This log entry collects the band gap and volume per atom of 6 crystals of space group I4_1/amd, calculated at the PBE+D3(BJ) level in the unnamed plane-wave code. The column for mean atomic mass is fixed by each formula and was not calculated.

| crystal | mean atomic mass (u) | band gap (eV) | volume per atom (Å³) |
|---|---|---|---|
| Cs | 133 | 0.00 | 125.2 |
| As2Se | 76 | 0.00 | 21.1 |
| Ge | 73 | 0.00 | 18.6 |
| CaC4O4 | 17 | 3.79 | 13.7 |
| TiO2 | 27 | 2.13 | 11.7 |
| HfSiO4 | 45 | 5.40 | 10.9 |

Range of volume per atom: from 10.9 Å³ for HfSiO4 up to 125.2 Å³ for Cs. On the whole, band gap and volume per atom move in opposite directions. Where the band gap is larger, the volume per atom is mostly smaller. Not every pair follows the tendency. The band gap of CaC4O4 is larger than that of TiO2 (3.79 eV versus 2.13 eV), while its volume per atom of 13.7 Å³ is larger than the 11.7 Å³ of TiO2. Averaged over the 3 crystals that contain oxygen, the volume per atom is 12.1 Å³. The remaining crystals average 55.0 Å³.